### Table of maximum zone-centre phonon frequency without LO shift, Poisson's ratio and elastic constant C13 for crystals of space group P3m1

I calculated the maximum zone-centre phonon frequency without LO shift, Poisson's ratio and elastic constant C13 of 14 crystals of space group P3m1 with PET-OMAD-S, using UPET, and collected the results in the following table.

| crystal | max. phonon at Γ, no LO shift (cm⁻¹) | Poisson's ratio | C13 (GPa) |
|---|---|---|---|
| InBPN | 897.87 | 0.29 | 66 |
| AlMoN2 | 767.61 | 0.41 | 143 |
| NbGaC2 | 753.76 | 0.36 | 103 |
| HfWMoC3 | 675.58 | 0.29 | 229 |
| Ga6AsPN4 | 652.05 | 0.29 | 75 |
| HfWC | 636.42 | 0.30 | 142 |
| ScGaInN3 | 618.91 | 0.29 | 98 |
| AlIn4BAs6 | 575.79 | 0.32 | 38 |
| SiGe4Sn | 370.63 | 0.28 | 35 |
| CdZnS2 | 321.83 | 0.34 | 46 |
| CaAl2GaAs | 317.07 | 0.31 | 35 |
| In3SbP2 | 310.16 | 0.30 | 32 |
| Cd5HgSeS5 | 290.26 | 0.38 | 43 |
| MgZn2Te3 | 272.34 | 0.32 | 27 |

I found that a higher elastic constant C13 usually went together with a higher maximum zone-centre phonon frequency without LO shift. This did not hold for HfWC and InBPN. The elastic constant C13 of HfWC was higher, 142 GPa against 66 GPa, yet its maximum zone-centre phonon frequency without LO shift was lower, 636.42 cm⁻¹ against 897.87 cm⁻¹. For the 4 crystals that contain nitrogen, the mean maximum zone-centre phonon frequency without LO shift came to 734.11 cm⁻¹, compared with 452.38 cm⁻¹ for all the others. Of all the crystals in the table, InBPN had the highest maximum zone-centre phonon frequency without LO shift (897.87 cm⁻¹), and MgZn2Te3 had the lowest maximum zone-centre phonon frequency without LO shift (272.34 cm⁻¹).

Whether each of these crystals can be made was not shown by these calculations, and a few of them exist only on paper.